### Density, volume per atom and minimum direct gap of crystals of space group Pmn2_1

For 16 crystals of space group Pmn2_1 we have calculated the density, volume per atom and minimum direct gap with PBEsol, and the runs were done in VASP. The results are tabulated below. Not all of these crystals need exist outside calculations. Some are purely hypothetical, and these results say nothing about whether they can be made.

```
crystal    density (g/cm³)  volume per atom (Å³)  minimum direct gap (eV)
LuHO2                 8.09                 10.68                    4.358
CdPbS2                6.74                 23.62                    1.441
InBN2                 6.51                  9.79                    1.106
ZnCdSe2               5.54                 25.15                    0.735
YNbO4                 5.43                 12.53                    2.719
LaSc2AlO6             4.94                 11.82                    3.650
FePCl                 4.71                 14.37                    0.584
MgZnTe2               4.68                 30.60                    1.657
ZnAg2SiS4             4.51                 20.13                    1.343
MgCdSe2               4.50                 27.16                    1.348
ZnCu2GeS4             4.49                 18.19                    0.557
LiCuBr2               4.15                 23.03                    1.408
KLaC2O6               3.65                 13.57                    3.926
Li2CdSnS4             3.46                 22.37                    1.947
MgZn2S3               3.43                 20.28                    2.345
MgGeO2                3.43                 15.61                    1.168
```

- No obvious pattern links the volume per atom of these crystals to their minimum direct gap.
- Mean minimum direct gap: 3.164 eV for the 5 crystals that contain oxygen, 1.316 eV for all the others.
- The largest minimum direct gap in the table belongs to LuHO2 (4.358 eV), and the smallest to ZnCu2GeS4 (0.557 eV).